This table contains calculated mean nearest-neighbour distance, surface energy and band gap for 6 films with (010) faces that contain oxygen. Method: PBEsol. Program: Quantum ESPRESSO 7.5.

```
crystal,crystal structure,film,mean nearest-neighbour distance (Å),surface energy (J/m²),band gap (eV)
HfO2(010),Pca2_1,15.0 Å,2.06,2.0,3.69
AlInO3(010),Cc,9.1 Å,1.80,1.3,2.13
Cd2SnO4(010),Pbam,9.9 Å,2.10,0.9,0.68
Na3In2CoO6(010),C2/m,4.7 Å,2.05,1.3,0.29
AlInCu2O4(010),C2/m,7.6 Å,1.86,1.0,0.29
TiO(010),C2/m,8.3 Å,2.00,1.4,0.00
```

No clear relation between mean nearest-neighbour distance and band gap is seen in this table.